The table lists effective hole mass and band gap for 9 crystals that contain germanium. All values were obtained from r2SCAN+rVV10 calculations in VASP. The structures used here come from relaxations with PBE.

| crystal | structure | hole mass (mₑ) | band gap (eV) |
|---|---|---|---|
| Ge5SnTe4Se2 | Cm | 0.191 | 0.543 |
| SiGeSn2O8 | Pm | 1.600 | 1.801 |
| SiGeSn2S8 | C2 | 0.976 | 2.009 |
| Hf2GeN4 | I-42d | 0.852 | 2.124 |
| GeO2 | P6_322 | 2.540 | 3.525 |
| Mg2GeSnO6 | R3 | 1.897 | 3.613 |
| SiGe3O8 | P3 | 2.401 | 3.906 |
| Si3GeO8 | P3 | 1.931 | 4.999 |
| Mg2SiGeO6 | R3 | 2.181 | 5.089 |

With 2.540 mₑ, the effective hole mass of GeO2 is the largest in the set. At the other end, Ge5SnTe4Se2 has 0.191 mₑ. The data show a tendency for band gap to be larger where effective hole mass is larger. Compared with Si3GeO8, GeO2 has a larger effective hole mass (2.540 mₑ versus 1.931 mₑ) and yet a smaller band gap (3.525 eV versus 4.999 eV). The 6 crystals that contain oxygen have a mean effective hole mass of 2.092 mₑ, the others 0.673 mₑ.